Crystals that contain vanadium compared by formation energy, mean nearest-neighbour distance and density

The table lists the formation energy, mean nearest-neighbour distance and density of 7 crystals that contain vanadium, calculated with PBE in GPAW 26.7.0. Mean atomic masses come from the chemical formulas, not from the calculations.

| crystal | structure | mean atomic mass (u) | formation energy (eV/atom) | mean nearest-neighbour distance (Å) | density (g/cm³) |
|---|---|---|---|---|---|
| VWB2 | Pmm2 | 64.1 | -0.14 | 2.013 | 9.836 |
| VWSi4 | P4/mmm | 57.9 | -0.38 | 2.565 | 7.212 |
| ZrVZn | Imma | 69.2 | -0.10 | 2.670 | 6.830 |
| ZrV2H4 | I4_1/a | 28.2 | -0.34 | 1.836 | 5.580 |
| VO2 | rutile | 27.6 | -2.29 | 1.931 | 4.564 |
| VSi2C3 | P3m1 | 23.9 | -0.08 | 1.908 | 3.640 |
| V2S5 | I4/mmm | 37.5 | -0.35 | 2.209 | 2.111 |

The highest density in the table belongs to VWB2 (9.836 g/cm³), the lowest to V2S5 (2.111 g/cm³). Broadly, a higher mean atomic mass goes with a higher density in this set. Despite a mean atomic mass of 37.5 u, higher than the 27.6 u of VO2, V2S5 has a density of 2.111 g/cm³, which is lower than the 4.564 g/cm³ of VO2. The volume per atom of V2S5, 29.461 Å³, exceeds that of VO2, 10.059 Å³. This is why V2S5 is the less dense crystal, even with heavier atoms.